# Comparison of point defects in crystals that contain gallium by change in volume per atom and distance to the site's neighbours

Listed are 11 point defects in crystals that contain gallium together with their change in volume per atom and distance to the site's neighbours. The numbers come from calculations with PBE, run in VASP 6.6.1.

\begin{tabular}{lrrrr}
\hline
crystal & crystal structure & defect & change in volume (\%) & mean distance to neighbours (Å) \\
\hline
ScAlGaN3 & P3m1 & Zr-doped, cell of 24 atoms & 0.8 & 2.22 \\
Sc2GaIn3N6 & P4mm & Cd-doped, cell of 48 atoms & 0.8 & 2.43 \\
Al2Ga2AsP3 & Amm2 & 12.5\% Cd & 1.3 & 2.56 \\
Al2GaIn3N6 & P3m1 & O-doped, cell of 36 atoms & 1.0 & 2.16 \\
AlGa4In3N8 & Pm & 12.5\% C & 1.4 & 2.10 \\
AlGa3InSb5 & R3m & Sn-doped, cell of 30 atoms & -0.1 & 2.74 \\
GaAlP2 & R3m & Ni-doped, cell of 28 atoms & -1.3 & 2.26 \\
Ga2In3As5 & I-4m2 & 20\% Te & 8.8 & 2.94 \\
Nb2GaC & P6\_3/mmc & P-doped, cell of 32 atoms & 2.7 & 2.34 \\
Ga2In2SbAs3 & R3m & 25\% Sn & 4.5 & 2.77 \\
GaInO3 & R32 & 16.7\% H & 5.9 & 1.89 \\
\hline
\end{tabular}

Knowing the distance to the site's neighbours of a crystal here tells you little about its change in volume per atom, because the two do not track each other in any clear way. At 8.8 %, Ga2In3As5 with 20% Te tops the table in change in volume per atom, while Ni-doped GaAlP2 sits at the bottom with −1.3 %.